For this part of the work we calculated the density of states near the Fermi level and mean nearest-neighbour distance of 13 crystals that contain molybdenum, using LDA as implemented in SIESTA, and the results are collected in the table below. The mean atomic mass depends only on the formula, so it is not an outcome of the calculations.

```
crystal     structure  mean atomic mass (u)  DOS within 0.2 eV of the Fermi level (states/eV per atom)  mean nearest-neighbour distance (Å)
Cu4Mo            I4/m                  70.0                                                      0.833                                 2.45
Ni3Mo            Pmmn                  68.0                                                      0.770                                 2.46
RuMoCN         P6_3mc                  55.8                                                      0.757                                 2.05
AgMo           P4/nmm                 101.9                                                      0.752                                 2.65
TiTaMo4          P2/m                 102.1                                                      0.715                                 2.67
MoAs           I4_1md                  85.4                                                      0.713                                 2.53
YMoSe3           P3m1                  84.4                                                      0.602                                 2.54
TaWMo            Fmm2                 153.6                                                      0.463                                 2.70
HfTiMo2N2          Pm                  74.4                                                      0.435                                 2.09
PtMoTe2Se2      P-6m2                 117.4                                                      0.366                                 2.64
ZrMoTe4         P-6m2                 116.3                                                      0.365                                 2.80
WMoC2           P-3m1                  76.0                                                      0.330                                 2.18
TaWMoSi6           Cm                  69.9                                                      0.244                                 2.60
```

The table suggests that a higher mean atomic mass goes, more often than not, with a larger mean nearest-neighbour distance. The comparison between HfTiMo2N2 and Ni3Mo runs the other way. Although the mean atomic mass of HfTiMo2N2 is higher, at 74.4 u against 68.0 u, its mean nearest-neighbour distance is smaller, at 2.09 Å against 2.46 Å. Of all the entries, ZrMoTe4 shows the largest mean nearest-neighbour distance, namely 2.80 Å, and RuMoCN the smallest, namely 2.05 Å.

Whether each of these crystals can be prepared is not something the calculations can answer, and a number of them exist only on paper.